For 6 crystals that contain carbon, the table shows the mean nearest-neighbour distance and density. These were obtained from rev-vdW-DF2 calculations in Quantum ESPRESSO. The mean atomic mass follows directly from the formula. No calculation is needed for it.

| crystal | structure | mean nearest-neighbour distance (Å) | density (g/cm³) | mean atomic mass (u) |
|---|---|---|---|---|
| SiC | R-3m | 1.810 | 2.91 | 20 |
| Si5GeC4 | R3m | 1.945 | 3.44 | 26 |
| SiGe5C2 | P3m1 | 2.175 | 5.20 | 52 |
| Ge3Sn2Pb4C3 | P3m1 | 2.528 | 7.69 | 110 |
| Ta2Si3Sn2C3 | R3m | 2.151 | 7.80 | 72 |
| GePb5C4 | R3m | 2.354 | 9.00 | 116 |

The mean nearest-neighbour distance of Ge3Sn2Pb4C3 is 2.528 Å, the largest in the table. The mean nearest-neighbour distance of SiC is 1.810 Å, the smallest. In most cases, a larger mean nearest-neighbour distance goes with a higher mean atomic mass. SiGe5C2 and Ta2Si3Sn2C3 go against this tendency. The mean nearest-neighbour distance of SiGe5C2 is larger, 2.175 Å against 2.151 Å. Yet its mean atomic mass is lower, 52 u against 72 u.